This section collects band gap and effective electron mass for 9 crystals of space group C2/c. The values are results of PBE calculations carried out with Quantum ESPRESSO. The mean atomic mass requires no calculation of the crystal. It is obtained from the formula alone.

```
crystal    band gap (eV)  mean atomic mass (u)  electron mass (mₑ)
Hg2As3I             0.63                 125.5               0.136
Ca3In2N4            0.84                  45.1               0.163
Ca3Ga2N4            1.93                  35.1               0.241
Al2Ge2O7            3.41                  28.3               0.390
K2SiO3              2.76                  25.7               0.539
Sc3AlInN5           1.10                  34.7               0.651
Ag2CO3              1.48                  46.0               0.937
Ca3Sc2N4            2.28                  29.6               1.232
Ca3Al2N4            2.54                  25.6               1.311
```

When the crystals are compared pairwise, the one with the larger band gap mostly has the lower mean atomic mass. Against this trend, Al2Ge2O7 has a larger band gap than Ca3Al2N4 (3.41 eV versus 2.54 eV), and still the mean atomic mass of Al2Ge2O7 is higher: 28.3 u against 25.6 u.